I ran PBEsol calculations in VASP for 10 selenium-doped crystals that contain chlorine, and the table collects the resulting maximum atomic spin moment, change in volume per atom and maximum gap near the Fermi level.

| crystal | crystal structure | defect | max. spin moment of an atom (μB) | change in volume (%) | max. gap near the Fermi level (eV) |
|---|---|---|---|---|---|
| Cs2AgAuCl6 | I4/mmm | Se-doped, cell of 30 atoms | 0.46 | 0.75 | 0.7 |
| Ba2PCl | R-3m | Se-doped, cell of 28 atoms | 0.06 | 0.24 | 1.0 |
| Na3ClO | Pm-3m | Se-doped, cell of 40 atoms | 0.15 | 0.51 | 2.1 |
| Li5AgCl6 | P-3m1 | Se-doped, cell of 48 atoms | 0.41 | 0.86 | 2.6 |
| KZn2BCl2O3 | R32 | Se-doped, cell of 36 atoms | 0.49 | 1.14 | 3.0 |
| K2BrCl | R-3m | Se-doped, cell of 28 atoms | 0.49 | 1.35 | 3.1 |
| CaCl2 | Pnnm | Se-doped, cell of 24 atoms | 0.51 | 1.47 | 3.5 |
| NaClO3 | P2_1/m | Se-doped, cell of 30 atoms | 0.22 | 1.66 | 4.3 |
| CsClO3 | R3m | Se-doped, cell of 35 atoms | 0.19 | 0.55 | 4.3 |
| LiCl | rock salt | Se-doped, cell of 54 atoms | 0.44 | 0.90 | 4.9 |

The largest maximum atomic spin moment in the table belongs to Se-doped CaCl2 (0.51 μB), and the smallest to Se-doped Ba2PCl (0.06 μB). On the whole, the maximum atomic spin moment rises along with the change in volume per atom: where the change in volume per atom is larger, the maximum atomic spin moment is usually larger too. The trend does not hold everywhere. Se-doped NaClO3 has a larger change in volume per atom than Se-doped Cs2AgAuCl6 (1.66 % vs. 0.75 %), and still its maximum atomic spin moment (0.22 μB) is smaller than that of Se-doped Cs2AgAuCl6 (0.46 μB).